**Density of states near the Fermi level and work function across films with (0001) faces**

Below you'll find density of states near the Fermi level and work function for 9 films with (0001) faces. These are calculated values (RPBE, run in GPAW). The atomic positions and cells were relaxed with PBE first, and the calculations here were run on those structures.

| crystal | crystal structure | film | DOS within 0.2 eV of the Fermi level (states/eV per atom) | work function (eV) |
|---|---|---|---|---|
| NiIr2(0001) | – | 13 Å, Ir at the surface | 1.476 | 5.380 |
| NiRhIr(0001) | – | 13 Å, Rh at the surface | 1.470 | 4.987 |
| FeCoPt(0001) | – | 12 Å, Pt at the surface | 0.768 | 4.930 |
| NiPdIr(0001) | – | 13 Å, Pd at the surface | 1.450 | 4.883 |
| NbCo3(0001) | P6_3/mmc | 6.2 Å | 1.850 | 4.780 |
| FeCo2(0001) | – | 12 Å, Co at the surface | 1.240 | 4.773 |
| GaMoSi(0001) | P3_212 | 13.2 Å | 0.644 | 3.993 |
| NbSi2(0001) | P6_222 | 6.6 Å | 0.928 | 3.944 |
| V2O3(0001) | R-3c | 9.6 Å | 0.504 | 3.127 |

Of all the crystals listed, NbCo3(0001) has the highest density of states near the Fermi level and V2O3(0001) the lowest density of states near the Fermi level: 1.850 states/eV per atom and 0.504 states/eV per atom, respectively. As a rule, a higher density of states near the Fermi level goes along with a larger work function in this table, though it doesn't hold for every pair. A case that breaks the pattern is NbCo3(0001). Its density of states near the Fermi level is higher than that of NiRhIr(0001) (1.850 states/eV per atom vs. 1.470 states/eV per atom), and still its work function is smaller, 4.780 eV against 4.987 eV for NiRhIr(0001). Taking the 3 crystals that contain nickel as one group, their mean density of states near the Fermi level is 1.465 states/eV per atom, while the other crystals average 0.989 states/eV per atom.